Listed in the table are the static permittivity and refractive index of 8 crystals that contain scandium, computed with PBE using the VASP code. Do not mistake the mean atomic mass for a computed property, because it comes straight from the formula of each crystal. Calculations of this kind do not tell us whether all of these crystals can actually be made, and some of them exist only on paper.

| crystal | structure | mean atomic mass (u) | static relative permittivity | long-wavelength refractive index |
|---|---|---|---|---|
| ScF3 | ReO3 type | 25.49 | 8.41 | 1.493 |
| BaSc2B2O7 | R32 | 30.07 | 6.77 | 1.663 |
| ScBO3 | R-3c | 20.75 | 15.06 | 1.977 |
| ScAlGaInO6 | Cm | 35.25 | 13.64 | 2.003 |
| ScGaO3 | R32 | 32.54 | 20.05 | 2.159 |
| ScAl7N8 | Pm | 21.62 | 9.53 | 2.215 |
| ScAlN2 | C2/m | 24.99 | 50.76 | 2.841 |
| ScAlGa2N4 | R3m | 33.43 | 52.42 | 2.877 |

The refractive index follows the static permittivity fairly well here. In most pairs of crystals, the one with the higher static permittivity also has the higher refractive index. Look at ScBO3 and ScAl7N8 to see that the rule is not strict: ScBO3 has a higher static permittivity (15.06 against 9.53), but a lower refractive index (1.977 against 2.215). Taking the mean static permittivity of the 3 crystals that contain nitrogen gives 37.57, and the same mean for all the others gives 12.79. Of all the crystals in the table, ScAlGa2N4 has the highest static permittivity, at 52.42, and BaSc2B2O7 the lowest static permittivity, at 6.77.